The following data cover 14 crystals of space group R3m. For each, the table gives the bulk modulus, shear modulus, longitudinal speed of sound and maximum zone-centre phonon frequency without LO shift, calculated with SevenNet-l3i5 in SevenNet 0.13.0.

| crystal | bulk modulus (GPa) | shear modulus (GPa) | longitudinal speed of sound (km/s) | max. phonon at Γ, no LO shift (cm⁻¹) |
|---|---|---|---|---|
| In4BiAsP2 | 42.9 | 19.44 | 3.540 | 313.5 |
| Al2CoCu2 | 169.7 | 53.88 | 6.245 | 414.9 |
| Ga5SbAs3P | 60.2 | 28.93 | 4.452 | 319.6 |
| Mg3Zn4O7 | 125.3 | 42.21 | 6.507 | 597.4 |
| Ga2In2SbAs3 | 46.7 | 19.89 | 3.738 | 221.8 |
| TaNbW5Mo | 271.4 | 70.50 | 4.750 | 188.4 |
| Al5AsP4 | 82.8 | 39.34 | 7.206 | 426.5 |
| HfMoCN | 331.2 | 87.24 | 6.347 | 613.5 |
| Ga6InSb5P2 | 42.8 | 19.68 | 3.646 | 330.6 |
| ScZnAlO4 | 174.7 | 68.06 | 7.864 | 675.7 |
| In5SbAs3P | 44.9 | 20.38 | 3.723 | 301.7 |
| InCdSbSe | 40.7 | 12.86 | 3.309 | 188.3 |
| Al5SbAs3P | 61.9 | 29.72 | 5.374 | 388.8 |
| CaZrCu2Sn2 | 66.8 | 29.58 | 4.091 | 206.5 |

Of the crystals listed, HfMoCN has the highest shear modulus, at 87.24 GPa, and InCdSbSe has the lowest shear modulus, at 12.86 GPa. As a rule, crystals with a higher bulk modulus also have a higher shear modulus, though the tendency is not strict. Compare In4BiAsP2 with Ga6InSb5P2: the bulk modulus of In4BiAsP2 is higher (42.9 GPa against 42.8 GPa), while its shear modulus is lower (19.44 GPa against 19.68 GPa). This runs against the tendency. The values Al5SbAs3P 29.72 GPa, Ga5SbAs3P 28.93 GPa, In5SbAs3P 20.38 GPa show the shear modulus decreasing steadily as one element is replaced by the next heavier member of its group.